For 12 crystals of space group C2, the table gives the volume per atom and Young's modulus as obtained from PET-OMAD-S calculations carried out with UPET 0.3.1.

```
crystal,volume per atom (Å³),Young's modulus (GPa)
TaNb2P3,15.53,250.88
Sc4Te3Se3,25.28,41.34
AlIn4SbAs2P2,26.90,70.78
Hf5TiMo2N4,13.91,240.00
Si8Ge2SnC,19.36,123.33
AlIn3Sb2As2,29.75,60.92
Hf3Ti3Mo2N4,13.28,219.19
Cu4AuSn,13.96,90.11
Ta2Nb2Bi3As,21.09,138.32
Al2Cu2Se3S,20.41,74.38
Zr2HfCN2,11.95,372.17
ZnHgSiSe2S2,22.61,52.94
```

The highest Young's modulus in the table belongs to Zr2HfCN2 (372.17 GPa), the lowest to Sc4Te3Se3 (41.34 GPa). The volume per atom and the Young's modulus run roughly against each other: a larger volume per atom usually comes with a lower Young's modulus. TaNb2P3 and Hf3Ti3Mo2N4 show that the rule can fail. The volume per atom is larger for TaNb2P3 (15.53 Å³) than for Hf3Ti3Mo2N4 (13.28 Å³), whereas the Young's modulus is higher for TaNb2P3 (250.88 GPa) than for Hf3Ti3Mo2N4 (219.19 GPa). Averaged over the 3 crystals that contain hafnium, the Young's modulus is 277.12 GPa. For the remaining crystals the mean is 100.33 GPa. Although the volume per atom is almost equal for Hf5TiMo2N4 (13.91 Å³) and Cu4AuSn (13.96 Å³), the Young's modulus differs markedly, 240.00 GPa against 90.11 GPa.